**Table of electron affinity, minimum direct gap and ionisation energy for films that contain carbon**

Below are 18 films that contain carbon, each with its electron affinity, minimum direct gap and ionisation energy as calculated with HSE06@PBE in GPAW 26.7.0. Structure relaxation was done separately, with PBEsol.

```
crystal         crystal structure                    film  electron affinity (eV)  minimum direct gap (eV)  ionisation energy (eV)
CO2(0001)                       –   8 Å, O at the surface                     3.1                    7.747                   10.64
SiCO4(110)                 C222_1                   4.4 Å                     1.6                    8.567                    9.98
PbCO3(010)                   Pnma                   7.7 Å                     2.8                    5.133                    7.94
Si2CN4(010)                P2_1/m                   5.5 Å                     3.1                    3.887                    6.95
CsCNO(100)                   Pnma                   3.9 Å                     1.2                    5.708                    6.86
Sr2CN2Cl2(010)               C2/m                   4.2 Å                     1.7                    4.371                    6.02
SrCO3(001)                   Pnma                  16.8 Å                     0.6                    5.240                    5.88
GeSiC2(11-20)                 R3m         7.9 Å, H-capped                     2.3                    3.229                    5.39
AlInTeC(11-20)                R3m                   7.7 Å                     3.7                    1.708                    5.32
BPC2(110)                       –  11 Å, B at the surface                     4.4                    0.806                    5.18
Al2CS(11-20)                 P3m1                   5.2 Å                     3.4                    1.627                    5.04
SnC(110)              zinc blende         8.9 Å, H-capped                     2.4                    2.632                    4.95
Ge2SnC3(010)                 Imm2        20.0 Å, H-capped                     2.3                    2.406                    4.73
Si3GeC2(100)                   C2                   5.0 Å                     3.9                    0.820                    4.45
BaP2C(10-10)                 R-3m                   6.0 Å                     3.3                    0.744                    3.75
HfC(110)              zinc blende                  14.1 Å                     2.7                    1.103                    3.52
ZrSiC2(10-10)              P6_3mc                   8.6 Å                     2.7                    1.002                    3.44
Rb4PdPtC4(010)               C2/m                   8.0 Å                     1.7                    1.617                    3.35
```

The ionisation energy ranges from 3.35 eV for Rb4PdPtC4(010) up to 10.64 eV for CO2(0001). Crystals with a larger minimum direct gap mostly have a higher ionisation energy too. Rb4PdPtC4(010) and BPC2(110) go against this. Rb4PdPtC4(010) has the larger minimum direct gap, 1.617 eV to 0.806 eV, while its ionisation energy of 3.35 eV is lower than the 5.18 eV of BPC2(110).